This table collects calculated effective hole mass and band gap for 10 crystals that contain beryllium. The calculations were carried out in SIESTA 5.4.2 with PBE. Prior to the calculations reported here, each structure was relaxed with PBEsol. The column for mean atomic mass follows from the formula alone and did not need any calculation.

```
crystal,structure,mean atomic mass (u),hole mass (mₑ),band gap (eV)
Mg2Be4P3N,Cm,19.16,0.38,0.6
LaScBe2O5,Cc,31.32,1.24,4.4
ZnBeCd4Te4Se2,P3m1,99.36,0.24,0.5
Be3CdSe2S2,R3m,45.19,0.49,1.2
Be3HgSe2S2,R3m,56.21,0.39,0.6
LaYBe2O5,Cc,36.20,1.60,4.5
MgBe3Se2S2,R3m,34.18,0.57,1.9
ZnBe3Se2S2,R3m,39.31,0.44,1.9
ZnBe3O4,Amm2,19.55,1.30,3.7
Zn3BeO4,P3m1,33.64,0.76,1.5
```

Looking at the band gap, the two ends of the range are LaYBe2O5 at 4.5 eV and ZnBeCd4Te4Se2 at 0.5 eV. The data suggest that the effective hole mass tends to increase with the band gap, even if not every crystal follows this. ZnBe3Se2S2 and Zn3BeO4 are a case where the tendency fails, since ZnBe3Se2S2 has the larger band gap (1.9 eV compared with 1.5 eV) but an effective hole mass that is smaller (0.44 mₑ compared with 0.76 mₑ).